For 16 crystals of space group Pmm2, the density, mean nearest-neighbour distance and formation energy were determined by calculation. The method was r2SCAN+D3(BJ) and the code was VASP 6.6.1. Unlike the other columns, the mean atomic mass is determined by the formula and not by calculation.

| crystal | density (g/cm³) | mean nearest-neighbour distance (Å) | formation energy (eV/atom) | mean atomic mass (u) |
|---|---|---|---|---|
| NbMo3S8 | 4.9 | 2.41 | -1.0996 | 53 |
| MgSn3O4 | 5.4 | 2.09 | -1.6944 | 56 |
| Ta2VMoS8 | 5.7 | 2.41 | -1.1328 | 64 |
| TaMoSn2S8 | 5.0 | 2.47 | -0.5584 | 64 |
| TaWSn2S8 | 5.6 | 2.47 | -0.5402 | 72 |
| VW3S8 | 6.7 | 2.38 | -0.9977 | 72 |
| Ta2ReMoS8 | 6.7 | 2.42 | -1.0058 | 75 |
| NbReW2S8 | 7.0 | 2.40 | -0.9267 | 75 |
| NbMo3Se8 | 6.7 | 2.54 | -0.8020 | 84 |
| Nb2WMoSe8 | 7.2 | 2.54 | -0.8242 | 91 |
| NbWMo2Se8 | 7.3 | 2.54 | -0.7683 | 92 |
| TiW2MoSe8 | 7.6 | 2.53 | -0.7522 | 95 |
| TaNbW2Se8 | 8.3 | 2.56 | -0.7716 | 106 |
| NbW3Se8 | 8.5 | 2.54 | -0.6995 | 106 |
| TaW3Se8 | 9.0 | 2.54 | -0.6827 | 114 |
| W3MoTe2Se6 | 8.7 | 2.56 | -0.5023 | 115 |

In broad terms, the formation energy tends to be higher where the mean nearest-neighbour distance is larger. One exception is TaNbW2Se8 relative to TaWSn2S8. The mean nearest-neighbour distance is 2.56 Å for TaNbW2Se8 and 2.47 Å for TaWSn2S8, but the formation energy of TaNbW2Se8, -0.7716 eV/atom, is lower than the -0.5402 eV/atom of TaWSn2S8. A second counter-example is provided by NbMo3Se8 and TaMoSn2S8, where NbMo3Se8 has the larger mean nearest-neighbour distance (2.54 Å and 2.47 Å, respectively) but its formation energy is lower (-0.8020 eV/atom and -0.5584 eV/atom, respectively). Averaged over the 10 crystals that contain tungsten, the formation energy is -0.7465 eV/atom. For the other crystals the mean is -1.0488 eV/atom. Values of the formation energy range from -1.6944 eV/atom for MgSn3O4 to -0.5023 eV/atom for W3MoTe2Se6.